For 7 crystals of three elements we collect here the band gaps, obtained from calculations with HSE06+D3(BJ) in the unnamed plane-wave code. All structures were first relaxed with r2SCAN+D3(BJ) and then used as they were. The mean atomic mass is not a result of the calculations. It follows directly from the chemical formula.

```
crystal          band gap (eV)  mean atomic mass (u)
VClO (Pmmn)                2.4                  34.1
Zn2In2S5 (R3m)             0.9                  57.9
ZrSeS (P6_3mc)             1.4                  67.4
Bi2SeO5 (Aem2)             4.1                  72.1
TaMo4Se10 (P1)             0.0                  90.3
Nb3ReSe8 (Cm)              0.0                  91.4
Zr3TiTe8 (R-3m)            0.0                 111.9
```

On the whole, the band gap is smaller in crystals whose mean atomic mass is higher, although not in every case. The tendency breaks down for Bi2SeO5 and Zn2In2S5: Bi2SeO5 has the higher mean atomic mass of the two (72.1 u against 57.9 u), yet its band gap (4.1 eV) is larger than that of Zn2In2S5 (0.9 eV).